For 6 crystals that contain copper, the net spin moment per atom and volume per atom were computed with r2SCAN using the unnamed plane-wave code, and the results are collected in the following table.

| crystal | net moment per atom (μB) | volume per atom (Å³) |
|---|---|---|
| AlNi2Cu3O6 (C2/m) | 0.2 | 10.186 |
| ZnCuSn2O6 (R3) | 0.1 | 11.335 |
| Nb2Cu3O8 (P-1) | 0.2 | 11.522 |
| Cu4O3 (I4_1/amd) | 0.3 | 11.842 |
| VCu3 (P6_3/mmc) | 0.6 | 12.389 |
| CoCu2Ag (P3m1) | 0.5 | 12.999 |

In general, the volume per atom is larger where the net spin moment per atom is larger. This does not hold for AlNi2Cu3O6 compared with ZnCuSn2O6. With a larger net spin moment per atom, 0.2 μB versus 0.1 μB, AlNi2Cu3O6 nonetheless has a smaller volume per atom, 10.186 Å³ versus 11.335 Å³. The smallest volume per atom was calculated for AlNi2Cu3O6, 10.186 Å³, whereas CoCu2Ag reaches the largest volume per atom in the set, 12.999 Å³.